Crystals that contain lead: band gap and density

For this table I ran VASP 6.6.1 with rSCAN on 8 crystals that contain lead and took their band gap and density from the output.

```
crystal,band gap (eV),density (g/cm³)
HgPtPb4 (I422),0.0,12.916
HgPdPb4 (I422),0.0,11.998
La2Au2GePb (P3m1),0.0,10.326
SnPb2Se3 (I4/mmm),0.2,7.452
Ge3Sn2Pb7 (P3m1),0.0,7.393
CdPbSe2 (P3m1),1.2,5.868
CdPbTe2 (P3m1),1.0,5.814
CdPbS2 (P3m1),1.4,5.326
```

Where the density is higher, the band gap is mostly smaller. An exception I noticed is SnPb2Se3: its density of 7.452 g/cm³ is above the 7.393 g/cm³ of Ge3Sn2Pb7, but its band gap, 0.2 eV, is larger than the 0.0 eV I get for Ge3Sn2Pb7. Split by whether they contain cadmium, the crystals give mean band gaps of 1.2 eV (those 3) and 0.0 eV (the rest).